The table lists formation energy, density and band gap for 10 crystals that contain magnesium, all computed with r2SCAN in VASP.

| crystal | formation energy (eV/atom) | density (g/cm³) | band gap (eV) |
|---|---|---|---|
| MgCu2S2 (P-4m2) | -0.698 | 4.17 | 0.54 |
| MgGa2O4 (I4/mmm) | -1.544 | 5.17 | 0.00 |
| BaMg2Pb (P4/mmm) | -0.105 | 5.05 | 0.00 |
| MgGaAu2 (P6_3/mmc) | -0.447 | 11.22 | 0.00 |
| MgSe (rock salt) | -1.461 | 4.21 | 2.45 |
| MgZn2 (C2/c) | -0.032 | 5.28 | 0.00 |
| MgCdHgTe3 (Imm2) | -0.596 | 5.72 | 1.01 |
| Mg5SeS4 (Cm) | -1.613 | 2.35 | 3.66 |
| MgCo6Sn6 (P6/mmm) | 0.088 | 8.81 | 0.00 |
| MgZnO2 (Fd-3m) | -2.300 | 5.31 | 3.46 |

The highest formation energy belongs to MgCo6Sn6 (0.088 eV/atom) and the lowest to MgZnO2 (-2.300 eV/atom). Where the band gap is larger, the formation energy is mostly lower. One exception is MgCdHgTe3. Its band gap is larger than that of MgGa2O4 (1.01 eV vs 0.00 eV), but its formation energy is higher (-0.596 eV/atom vs -1.544 eV/atom).